## Table of maximum atomic spin moments for crystals of space group C2

15 crystals of space group C2 with their maximum atomic spin moments, calculated with r2SCAN in VASP 6.6.1. Geometries come from a relaxation with PBE+U. Mean atomic mass comes from the formula alone.

```
crystal       mean atomic mass (u)  max. spin moment of an atom (μB)
Mn9Ni3O16                       33                               4.4
CaMn4BiO7                       45                               4.3
NaFeAs2O7                       31                               4.2
LiFeAs2O7                       30                               4.2
Li4Cr3FeO8                      23                               4.1
Li5Mn2Fe5O12                    26                               4.0
La8Fe4O17                       55                               4.0
BaMnNiF7                        38                               3.8
V6FeMo2O18                      31                               3.5
CoAg10Pb3O12                    75                               2.9
Li4VCr3O8                       23                               2.8
BaVCuF7                         38                               1.8
SrVCuF7                         34                               1.8
YV2O6                           32                               0.9
V4SnO12                         30                               0.0
```

Mn9Ni3O16 has the largest maximum atomic spin moment (4.4 μB), and V4SnO12 has the smallest maximum atomic spin moment (0.0 μB). Maximum atomic spin moment and mean atomic mass show no clear relation in this table. Mean maximum atomic spin moment: 1.8 μB for the 6 crystals that contain vanadium, 4.0 μB for the rest.

The calculations leave open whether every crystal here can be made. Some are known only on paper.